Point defects in crystals that contain aluminium, calculated change in volume per atom and distance to the site's neighbours

This entry records change in volume per atom and distance to the site's neighbours for 13 point defects in crystals that contain aluminium. None of the values are measured: each comes from a PBE calculation in GPAW.

| crystal | crystal structure | defect | change in volume (%) | mean distance to neighbours (Å) |
|---|---|---|---|---|
| Ti2AlGa | Pmmm | 25% Ta, +1% biaxial strain in the (001) plane | 0.537 | 2.848 |
| AlGa5As6 | Cm | 6.67% Sn | 2.325 | 2.656 |
| AlGa3InAs5 | R3m | Cd-doped, cell of 30 atoms | 1.050 | 2.625 |
| HfAl2 | cubic Laves | 3.12% Au | 0.063 | 2.622 |
| Al3AsPN | P3m1 | 25% Ge | -0.358 | 2.426 |
| Na2LiAlH6 | Fm-3m | Ag-doped, cell of 40 atoms | 3.292 | 1.967 |
| VAl | P4/mmm | 6.25% Ga | -0.164 | 2.733 |
| Al3Ga | C2/m | Zn-doped, cell of 36 atoms | -0.446 | 2.863 |
| GaAl3As4 | P-4m2 | Ni-doped, cell of 32 atoms | -1.173 | 2.353 |
| AlGa2As3 | Pm | Si-doped, cell of 24 atoms | -0.222 | 2.436 |
| AlGa | R-3m | 6.25% Sn | 1.207 | 3.007 |
| AlGaO3 | Cm | 16.7% P | 20.322 | 2.483 |
| Mn2Al5 | P4/mbm | 12.5% Zn | 0.943 | 2.730 |

The change in volume per atom is largest for AlGaO3 with 16.7% P (20.322 %) and smallest for Ni-doped GaAl3As4 (-1.173 %). Distance to the site's neighbours and change in volume per atom do not appear to be connected in any clear way across these crystals.